**Results for crystals that contain cadmium: elastic constant C44, bulk modulus and transverse speed of sound**

The following table contains calculated elastic constant C44, bulk modulus and transverse speed of sound for 12 crystals that contain cadmium. The calculations were done with PBE+D3 in CP2K.

```
crystal             C44 (GPa)  bulk modulus (GPa)  transverse speed of sound (km/s)
CdS (zinc blende)        25.4               59.88                              1.88
SrCd (CsCl type)         18.3               23.29                              1.70
CdTe (zinc blende)       18.4               39.85                              1.49
CdSe (zinc blende)       20.8               50.34                              1.59
CdO (rock salt)          43.8              125.02                              2.36
Li2CdCl4 (spinel)        18.9               33.28                              1.79
Cd3TeSeS (P3m1)          10.4               48.09                              1.51
CdTe (wurtzite)           9.9               39.47                              1.44
Cd5Hg2TeS6 (R3m)         11.3               53.44                              1.56
Cd2Hg2SeS3 (P3m1)        11.4               53.92                              1.48
CdSe (rock salt)         28.8               69.53                              2.21
CdS (rock salt)          36.7               80.90                              2.58
```

I obtain the highest bulk modulus for CdO, with 125.02 GPa, and the lowest for SrCd, with 23.29 GPa. Crystals with a higher elastic constant C44 tend to have a higher bulk modulus as well, although the trend is not without exceptions. The tendency does not hold for Li2CdCl4 and Cd5Hg2TeS6. The elastic constant C44 of Li2CdCl4 is higher (18.9 GPa, against 11.3 GPa for Cd5Hg2TeS6). Its bulk modulus is lower (33.28 GPa, against 53.44 GPa). The comparison of SrCd with Cd3TeSeS gives another exception. The elastic constant C44 of SrCd, 18.3 GPa, is higher than the 10.4 GPa of Cd3TeSeS, whereas the bulk modulus of SrCd, 23.29 GPa, is lower than the 48.09 GPa of Cd3TeSeS. The bulk modulus decreases monotonically along CdO 125.02 GPa, CdS (rock salt) 80.90 GPa, CdSe (rock salt) 69.53 GPa, where only one element changes down a group.